For 8 single layers, the band gap, ionisation energy and electron affinity below were calculated with optB88-vdW in CP2K. The structures were relaxed beforehand with r2SCAN+D3(BJ).

| crystal | band gap (eV) | ionisation energy (eV) | electron affinity (eV) |
|---|---|---|---|
| InSe | 1.54 | 6.191 | 4.647 |
| BiBr3 | 2.95 | 7.498 | 4.551 |
| ZrHf2Te2S4 | 0.61 | 5.770 | 5.160 |
| ZrHfSn2S8 | 1.36 | 6.953 | 5.596 |
| AgNO2 | 1.14 | 6.526 | 5.390 |
| Ga5InTe6 | 1.41 | 5.118 | 3.709 |
| HfS2 | 1.41 | 6.769 | 5.355 |
| Sb2S2O | 1.95 | 5.510 | 3.557 |

BiBr3 has the largest band gap in the table (2.95 eV), and ZrHf2Te2S4 has the smallest (0.61 eV). Electron affinity and band gap mostly move in opposite directions here. ZrHfSn2S8 runs against this: its electron affinity is larger than that of ZrHf2Te2S4 (5.596 eV against 5.160 eV), but its band gap is larger (1.36 eV against 0.61 eV). Mean band gap: 1.13 eV for the 3 crystals that contain hafnium, 1.80 eV for the rest.